This section collects the maximum gap near the Fermi level and distance to the site's neighbours of 12 aluminium-doped crystals. Every value was obtained from PBEsol calculations carried out in the unnamed code.

```
crystal,crystal structure,defect,max. gap near the Fermi level (eV),mean distance to neighbours (Å)
In2Ag3BiO6,C2/m,"Al-doped, cell of 36 atoms",1.9,1.9644
InP,wurtzite,"Al-doped, cell of 48 atoms",0.7,2.3941
BaZr2SnO6,Pmm2,"Al-doped, cell of 40 atoms",2.7,1.8352
BaNi2As2O8,R-3,"Al-doped, cell of 52 atoms",1.0,1.9128
Mg2AsI,P3m1,"Al-doped, −0.75% biaxial strain in the (0001) plane, cell of 36 atoms",0.8,2.4219
InAgO2,R-3m,"Al-doped, cell of 28 atoms",0.4,1.9521
TiSiC2,R3m,"Al-doped, cell of 28 atoms",1.3,2.0422
TiO2,P6_222,"Al-doped, cell of 27 atoms",3.4,1.7536
Ga3InN4,P6_3mc,"Al-doped, cell of 32 atoms",1.2,1.9122
GaN,zinc blende,"Al-doped, cell of 32 atoms",1.8,1.8975
MgZn2O3,I-4m2,"Al-doped, −2.4% biaxial strain in the (001) plane, cell of 54 atoms",1.3,1.7996
MgZn2Hg2Te5,I-4m2,"Al-doped, cell of 50 atoms",0.2,2.6568
```

The two ends of the range in maximum gap near the Fermi level are marked by Al-doped TiO2, with 3.4 eV, and by Al-doped MgZn2Hg2Te5, with 0.2 eV. On the whole, the maximum gap near the Fermi level runs against the distance to the site's neighbours, with crystals of larger distance to the site's neighbours mostly showing a smaller maximum gap near the Fermi level.

A counterexample is provided by Al-doped In2Ag3BiO6, whose distance to the site's neighbours of 1.9644 Å is larger than the 1.9122 Å of Al-doped Ga3InN4, while its maximum gap near the Fermi level of 1.9 eV is larger than that of Al-doped Ga3InN4, which is 1.2 eV. Comparing Al-doped BaZr2SnO6 with Al-doped MgZn2O3 is instructive here: their distance to the site's neighbours differs only slightly, 1.8352 Å against 1.7996 Å, while their maximum gap near the Fermi level is clearly different, 2.7 eV against 1.3 eV. For the 3 crystals that contain magnesium, the maximum gap near the Fermi level averages 0.8 eV. The remaining entries average 1.6 eV.